Each row is one of 6 crystals of three elements. The columns hold the formation energy, shear modulus, net spin moment per atom and minimum optical phonon frequency. We calculated them in the unnamed plane-wave code with PBEsol.

```
crystal               formation energy (eV/atom)  shear modulus (GPa)  net moment per atom (μB)  min. optical phonon at Γ (cm⁻¹)
V2AgSb3 (P-4m2)                            0.041                59.20                     0.328                            76.47
AlCu2Mo (F-43m)                            0.186                37.42                     0.258                           170.65
Sr3Fe2O5 (Immm)                           -2.180                66.39                     0.499                            94.38
TaCrO4 (Pmn2_1)                           -2.354                57.71                     0.499                            45.30
FeCo3Ge (Cmcm)                            -0.125                89.66                     1.279                           100.49
Rb3Cr2Cl9 (P6_3/mmc)                      -1.591                 6.56                     0.429                            20.40
```

Compare the net spin moment per atom with the shear modulus. On the whole, a larger net spin moment per atom comes with a higher shear modulus. TaCrO4 and V2AgSb3 break the pattern. TaCrO4 has the larger net spin moment per atom, at 0.499 μB against 0.328 μB. Its shear modulus, 57.71 GPa, is lower than the 59.20 GPa of V2AgSb3. The highest shear modulus belongs to FeCo3Ge (89.66 GPa). The lowest shear modulus belongs to Rb3Cr2Cl9 (6.56 GPa).